A table of work function and density of states near the Fermi level for films with (0001) faces

For this part of the report we calculated the work function and density of states near the Fermi level of 10 films with (0001) faces using LDA in SIESTA, and the results are collected in the table. Before these calculations, the crystal structures had been relaxed with PBE.

```
crystal       crystal structure                     film  work function (eV)  DOS within 0.2 eV of the Fermi level (states/eV per atom)
GeSn(0001)                 R-3m         21.5 Å, H-capped                4.60                                                        0.0
Cu(0001)                      –  13 Å, Cu at the surface                5.09                                                        0.3
Li3Al2(0001)               R-3m                    9.4 Å                4.03                                                        0.4
Cu2Ir(0001)                   –  13 Å, Ir at the surface                6.07                                                        0.8
Fe2O3(0001)                R-3c                    8.9 Å                4.13                                                        1.1
WMo3(0001)                 R-3m                    5.5 Å                3.89                                                        1.1
Co3Mo(0001)            P6_3/mmc                    8.2 Å                5.13                                                        1.2
Ru(0001)                    hcp                    8.6 Å                5.13                                                        1.3
Co(0001)                    hcp                    6.0 Å                5.05                                                        1.3
Fe3Ni2(0001)               R-3m                   12.3 Å                3.69                                                        1.4
```

The density of states near the Fermi level ranges from 0.0 states/eV per atom for GeSn(0001) up to 1.4 states/eV per atom for Fe3Ni2(0001). The density of states near the Fermi level and the work function do not seem to be connected in any clear way here.